**Calculated formation energy, volume per atom and density of crystals that contain manganese**

Listed below are 10 crystals that contain manganese with their formation energy, volume per atom and density. The values were calculated in SevenNet at the SevenNet-0 level. The mean atomic mass in the table was not a result of the calculations but followed from the formula.

| crystal | formation energy (eV/atom) | volume per atom (Å³) | density (g/cm³) | mean atomic mass (u) |
|---|---|---|---|---|
| MnCo (CsCl type) | 0.00 | 10.753 | 8.79 | 56.9 |
| MnCoNi2 (Pmmm) | 0.02 | 11.116 | 8.64 | 57.8 |
| MnSi (P2_13) | -0.49 | 11.587 | 5.95 | 41.5 |
| MnCo2Ni5 (Cmmm) | 0.00 | 10.953 | 8.84 | 58.3 |
| KMnS2 (C2/c) | -0.88 | 24.988 | 2.63 | 39.5 |
| MnGa4 (Im-3m) | -0.18 | 17.600 | 6.30 | 66.8 |
| Mn3Fe2Ni5 (P4/mmm) | 0.01 | 11.964 | 7.91 | 57.0 |
| Mn2ZnAu (P4/mmm) | 0.00 | 15.794 | 9.78 | 93.1 |
| MnFe5 (C2/m) | 0.03 | 11.310 | 8.18 | 55.7 |
| NaMnFeAs2 (Cmme) | -0.27 | 18.178 | 5.18 | 56.7 |

The volume per atom ranged from 10.753 Å³ for MnCo to 24.988 Å³ for KMnS2. In most cases, a higher density went with a smaller volume per atom. Mn2ZnAu and MnCoNi2 went against this. With a density of 9.78 g/cm³, Mn2ZnAu exceeded MnCoNi2, at 8.64 g/cm³, yet the volume per atom of Mn2ZnAu was 15.794 Å³ and thus larger than the 11.116 Å³ of MnCoNi2. Although Mn2ZnAu had the larger volume per atom, it was the denser of the two, because its atoms were heavier on average (93.1 u against 57.8 u for MnCoNi2).